### Sheets that contain sulfur: electron affinity, band gap and ionisation energy

Using PBEsol in GPAW 26.7.0, we calculated the electron affinity, band gap and ionisation energy of 11 sheets that contain sulfur, and the results are listed below. For the record, r2SCAN+D3(BJ) was used to relax the crystal structures before these values were calculated.

| crystal | form | electron affinity (eV) | band gap (eV) | ionisation energy (eV) |
|---|---|---|---|---|
| MoS2 | single layer | 4.3 | 1.665 | 5.986 |
| Pt2SnSe4S2 | 2 layers | 4.5 | 1.258 | 5.775 |
| HfS2 | single layer | 5.2 | 1.148 | 6.389 |
| WMoSe3S | 2 layers | 3.8 | 1.142 | 4.908 |
| Hf3SeS5 | single layer | 5.1 | 1.085 | 6.209 |
| Hf2SnS6 | single layer | 5.5 | 1.038 | 6.572 |
| InS | 4 layers | 4.9 | 1.000 | 5.888 |
| HfS3 | single layer | 4.9 | 0.987 | 5.905 |
| HfSeS | 3 layers | 5.2 | 0.538 | 5.763 |
| TiSn2S6 | 2 layers | 5.9 | 0.484 | 6.420 |
| HfTiS4 | single layer | 5.7 | 0.373 | 6.087 |

Crystals with a higher ionisation energy tend to have a larger electron affinity as well, though there are exceptions. Exceptions exist. For MoS2, the ionisation energy is 5.986 eV and the electron affinity 4.3 eV, for HfSeS they are 5.763 eV and 5.2 eV, so the ionisation energy of MoS2 is higher while its electron affinity is smaller. Splitting the table, the 4 entries that contain selenium come out at a mean ionisation energy of 5.664 eV, compared with 6.178 eV for the remainder. Of all entries, Hf2SnS6 has the highest ionisation energy at 6.572 eV, and WMoSe3S has the lowest ionisation energy at 4.908 eV.